# Layer spacing and energy above the bulk for sheets that contain sulfur

For 8 sheets that contain sulfur, the layer spacing and energy above the bulk were calculated in SIESTA at the vdW-DF-C09 level and are listed in the table.

| crystal | form | layer spacing (Å) | energy above the bulk (J/m²) |
|---|---|---|---|
| GeS | 3 layers | 5.2196 | 0.674 |
| ZrSeS | 2 layers | 5.8986 | 0.459 |
| GaS | 3 layers | 7.6805 | 0.395 |
| InS | 2 layers | 8.0553 | 0.391 |
| YBi2SbS6 | 2 layers | 9.0093 | 0.446 |
| NbTeS | 3 layers | 6.3825 | 0.539 |
| NbMoS4 | 2 layers | 5.9636 | 0.574 |
| Al2Ge2S5 | 2 layers | 15.0545 | 0.426 |

Across the table the layer spacing ranges from 5.2196 Å for GeS to 15.0545 Å for Al2Ge2S5. Crystals with a larger layer spacing mostly have a lower energy above the bulk. YBi2SbS6 goes against this tendency. Its layer spacing is larger than that of GaS (9.0093 Å against 7.6805 Å), yet its energy above the bulk is higher (0.446 J/m² against 0.395 J/m²). Similar layer spacings do not imply similar energies above the bulk: ZrSeS and NbMoS4 have layer spacings of 5.8986 Å and 5.9636 Å but energies above the bulk of 0.459 J/m² and 0.574 J/m².